Calculations with PET-OMat-S+D3(BJ) in UPET 0.3.1 gave the mean nearest-neighbour distance and surface energy listed here for 9 films that contain cadmium.

```
crystal          crystal structure    film  mean nearest-neighbour distance (Å)  surface energy (J/m²)
MgCdTe2(11-20)                P3m1   6.8 Å                                 2.76                  0.398
CdHgSeS(11-20)                 R3m   6.4 Å                                 2.54                  0.426
CdHgTeS(11-20)                 R3m   8.7 Å                                 2.58                  0.280
Zn3CdS4(11-20)                P3m1   5.9 Å                                 2.32                  0.610
Cd3TeSeS(11-20)               P3m1   6.5 Å                                 2.60                  0.427
CdHgS2(100)                 Pca2_1  10.8 Å                                 2.49                  0.407
CdTe(110)              zinc blende   4.7 Å                                 2.77                  0.318
Mg2CdO3(110)                I4/mmm   6.7 Å                                 2.13                  0.873
CdS(11-20)                wurtzite   6.3 Å                                 2.50                  0.537
```

On the whole, the surface energy fell as the mean nearest-neighbour distance rose, though not in every case. MgCdTe2(11-20) and CdHgTeS(11-20) went against this. MgCdTe2(11-20) had the larger mean nearest-neighbour distance, 2.76 Å against 2.58 Å, but its surface energy, 0.398 J/m², was higher than the 0.280 J/m² of CdHgTeS(11-20). Cd3TeSeS(11-20) and CdHgS2(100) likewise departed from the tendency. With 2.60 Å, Cd3TeSeS(11-20) had a larger mean nearest-neighbour distance than CdHgS2(100), which had 2.49 Å, but the surface energy of Cd3TeSeS(11-20) (0.427 J/m²) was higher than that of CdHgS2(100) (0.407 J/m²). Of all entries, the mean nearest-neighbour distance was largest for CdTe(110) (2.77 Å) and smallest for Mg2CdO3(110) (2.13 Å).